Below are Fermi velocity, mean nearest-neighbour distance and maximum atomic spin moment for 6 crystals that contain holmium. All numbers come from our own PBE calculations in VASP.

```
crystal           mean Fermi velocity (×10⁵ m/s)  mean nearest-neighbour distance (Å)  max. spin moment of an atom (μB)
HoB2 (P6/mmm)                               2.59                               2.1561                             3.723
HoTe (rock salt)                            0.82                               3.1333                             3.350
HoSe (rock salt)                            0.89                               2.9207                             3.383
HoAs (rock salt)                            0.31                               2.9150                             3.660
HoP (rock salt)                             1.12                               2.8226                             3.757
HoS (rock salt)                             0.98                               2.7887                             3.424
```

The table shows the maximum atomic spin moment mostly running against the mean nearest-neighbour distance: larger mean nearest-neighbour distance, smaller maximum atomic spin moment. Compare HoAs with HoS: the mean nearest-neighbour distance of HoAs is larger (2.9150 Å against 2.7887 Å), and still its maximum atomic spin moment is larger, at 3.660 μB against 3.424 μB. Down one group of the periodic table the maximum atomic spin moment decreases step by step: HoS 3.424 μB, HoSe 3.383 μB, HoTe 3.350 μB.